Point defects in crystals that contain carbon and their calculated maximum shift of a host atom and maximum gap near the Fermi level

Using VASP with PBE, we computed the maximum shift of a host atom and maximum gap near the Fermi level of 10 point defects in crystals that contain carbon, and the table reports the results.

\begin{tabular}{lrrrr}
\hline
crystal & crystal structure & defect & max. shift of a host atom (Å) & max. gap near the Fermi level (eV) \\
\hline
Si5SnC6 & P3m1 & C-on-Si antisite (site 1 of 5), cell of 36 atoms & 0.227 & 0.711 \\
SiC & P6\_3mc & Si interstitial, +1.2\% biaxial strain in the (0001) plane, cell of 33 atoms & 0.193 & 0.313 \\
Na2PtC2 & P-3m1 & Na vacancy, cell of 29 atoms & 0.290 & 0.431 \\
BC2N & Pmm2 & B-on-C antisite (next to 2 C and 2 N), cell of 32 atoms & 0.057 & 1.739 \\
NiCO3 & R-3c & Ni vacancy, cell of 29 atoms & 0.270 & 0.794 \\
Si4SnC5 & Imm2 & Si-on-C antisite (next to 3 Si), cell of 30 atoms & 0.270 & 0.505 \\
ZrC & zinc blende & O interstitial, cell of 33 atoms & 0.139 & 0.475 \\
Si5GeC6 & P3m1 & C-on-Ge antisite, cell of 48 atoms & 0.287 & 1.708 \\
ZrSi5C6 & R3 & Zr-on-Si antisite (site 3 of 3), cell of 24 atoms & 0.326 & 1.187 \\
Si2CO6 & C2 & Si-on-C antisite, cell of 36 atoms & 0.223 & 6.043 \\
\hline
\end{tabular}

The data give no clear sign that the maximum gap near the Fermi level depends on the maximum shift of a host atom.